This table holds calculated density and mean nearest-neighbour distance of 18 crystals of space group P-6m2. Method: r2SCAN+D3(BJ), program: the unnamed code. Mean atomic masses come from the formulas, not from the calculations. Not every crystal here is known to be makeable. Calculations of this kind cannot settle that, and some of these crystals exist only on paper.

```
crystal    mean atomic mass (u)  density (g/cm³)  mean nearest-neighbour distance (Å)
InCuAu2                   143.1             13.9                                 2.73
TaWAs2Cl2                  97.6              8.6                                 2.62
TaReW2S8                   82.6              7.5                                 2.41
HfWS4                      81.8              6.8                                 2.48
WMoS4                      68.0              6.3                                 2.40
GaTlSeS                    96.3              6.1                                 2.52
NbWS4                      67.5              6.0                                 2.44
GaHgSeS                    95.3              5.9                                 2.45
K3Ag3Bi2                  107.4              5.9                                 3.04
ZnGeN2                     41.5              5.5                                 1.86
Ga4Te3Se                   92.6              5.3                                 2.52
InBAsN                     53.6              4.9                                 2.00
Y2ScAlO6                   34.6              4.6                                 2.01
LaYO3                      55.2              4.5                                 2.33
InBPN                      42.7              4.1                                 1.97
YAl2B3N6                   21.6              3.1                                 1.76
ScAl2B3N6                  17.9              2.4                                 1.71
B2PN                       16.7              2.1                                 1.68
```

The mean nearest-neighbour distance is largest for K3Ag3Bi2, at 3.04 Å, and smallest for B2PN, at 1.68 Å. Crystals with a higher mean atomic mass mostly have a larger mean nearest-neighbour distance as well. An exception: InBPN has a higher mean atomic mass than Y2ScAlO6 (42.7 u against 34.6 u), while its mean nearest-neighbour distance is smaller (1.97 Å against 2.01 Å).